# Calculated mean nearest-neighbour distance, density and density of states near the Fermi level for crystals that contain cobalt

For 7 crystals that contain cobalt, the mean nearest-neighbour distance, density and density of states near the Fermi level were calculated at the RPBE level using SIESTA. The results are collected in the following table.

```
crystal             mean nearest-neighbour distance (Å)  density (g/cm³)  DOS within 0.2 eV of the Fermi level (states/eV per atom)
Co3Cu (Cmmm)                                       2.53              8.7                                                       1.20
ZrHfCo4Si4 (Cmmm)                                  2.39              7.5                                                       0.56
LaCo5 (P6/mmm)                                     2.55              8.1                                                       1.64
Al2Co (CdI2 type)                                  2.49              4.7                                                       0.41
CoNiRuSi6 (Imm2)                                   2.36              5.1                                                       0.41
NbCo3 (Cu3Au type)                                 2.59              9.1                                                       1.11
FeCo2Ni (P4/mmm)                                   2.50              8.3                                                       1.20
```

In general, the larger the mean nearest-neighbour distance, the higher the density, although the trend is not strict. An exception: LaCo5 has a larger mean nearest-neighbour distance than Co3Cu (2.55 Å and 2.53 Å), but the density of LaCo5, 8.1 g/cm³, is lower than that of Co3Cu, 8.7 g/cm³. At one end of the mean nearest-neighbour distance range stands NbCo3 with 2.59 Å. At the other end stands CoNiRuSi6 with 2.36 Å.